## Copper-doped crystals and their calculated distance to the site's neighbours, substitution energy and change in volume per atom

For 10 copper-doped crystals, the distance to the site's neighbours, substitution energy and change in volume per atom listed in the table are results of calculations carried out with MACE 0.3.16 at the MACE-MPA-0 level.

| crystal | crystal structure | defect | mean distance to neighbours (Å) | substitution energy (eV) | change in volume (%) |
|---|---|---|---|---|---|
| MgF2 | Imma | Cu-doped, cell of 24 atoms | 2.046 | 6.325 | -0.926 |
| MoN | P6_3mc | Cu-doped, cell of 32 atoms | 2.225 | 2.065 | 0.389 |
| CrMo3N4 | P-6m2 | Cu-doped, cell of 32 atoms | 2.159 | 2.064 | 0.614 |
| AlAs | zinc blende | Cu-doped, cell of 32 atoms | 2.388 | 1.852 | 0.528 |
| AlRh | CsCl type | Cu-doped, cell of 32 atoms | 2.634 | 1.673 | -0.145 |
| Co4Si3Ge | R3 | Cu-doped, cell of 32 atoms | 2.586 | 1.447 | 0.753 |
| ZnSe | zinc blende | Cu-doped, cell of 32 atoms | 2.447 | 1.118 | -0.021 |
| Rh | fcc | Cu-doped, cell of 27 atoms | 2.706 | 0.297 | -0.464 |
| Fe6NiPt | Fm-3m | Cu-doped, cell of 32 atoms | 2.615 | 0.194 | 0.262 |
| TaAl3 | Cu3Au type | Cu-doped, cell of 32 atoms | 2.801 | -0.842 | -0.993 |

At one end of the range of substitution energies stands Cu-doped MgF2 with 6.325 eV, at the other Cu-doped TaAl3 with -0.842 eV. Taken together, the entries show the substitution energy falling as the distance to the site's neighbours grows in most cases, so that a larger distance to the site's neighbours mostly goes with a lower substitution energy. One departure from the trend concerns Cu-doped AlRh and Cu-doped ZnSe. Although the distance to the site's neighbours of Cu-doped AlRh is larger, at 2.634 Å compared with 2.447 Å, its substitution energy is higher, 1.673 eV against 1.118 eV. All defects considered here are neutral, with energies given for atoms exchanged with the pure elements.